# Computed elastic constant C33, longitudinal speed of sound and volume per atom for a set of crystals that contain oxygen

The table lists the elastic constant C33, longitudinal speed of sound and volume per atom of 15 crystals that contain oxygen, calculated with PBE in VASP.

| crystal | C33 (GPa) | longitudinal speed of sound (km/s) | volume per atom (Å³) |
|---|---|---|---|
| KBiO3 (R-3) | 63.69 | 3.879 | 18.0 |
| KBiO2 (R-3m) | 103.87 | 4.256 | 18.0 |
| Ba2PbO4 (I4/mmm) | 169.47 | 4.501 | 18.5 |
| YBiO4 (I4_1/amd) | 251.02 | 4.682 | 16.0 |
| LaGa2BiO6 (R3) | 184.91 | 5.205 | 12.4 |
| BaNb2O6 (P-31m) | 89.93 | 5.226 | 16.0 |
| PbAs2O6 (P-31m) | 138.41 | 5.414 | 13.2 |
| LiAsO2 (R-3m) | 150.10 | 5.998 | 10.9 |
| Mg2In2O5 (P6_3/mmc) | 192.33 | 6.122 | 13.4 |
| Sr2HfTiO6 (P4mm) | 190.64 | 6.365 | 13.3 |
| CaAs2O6 (P-31m) | 141.11 | 6.758 | 12.0 |
| MgZnSiGeO6 (R3) | 265.88 | 7.436 | 9.7 |
| Sc2AlInO6 (R3) | 251.66 | 7.727 | 11.4 |
| YNbSi2O8 (I-4m2) | 442.40 | 8.332 | 11.3 |
| ScAlO3 (R-3) | 317.66 | 9.185 | 10.3 |

As a rule, though not always, a higher longitudinal speed of sound comes with a smaller volume per atom. Mg2In2O5 does not follow this pattern: its longitudinal speed of sound is higher than that of LaGa2BiO6 (6.122 km/s against 5.205 km/s), yet its volume per atom is larger (13.4 Å³ against 12.4 Å³). The 4 crystals that contain bismuth have a mean longitudinal speed of sound of 4.506 km/s. For the remainder the mean is 6.642 km/s.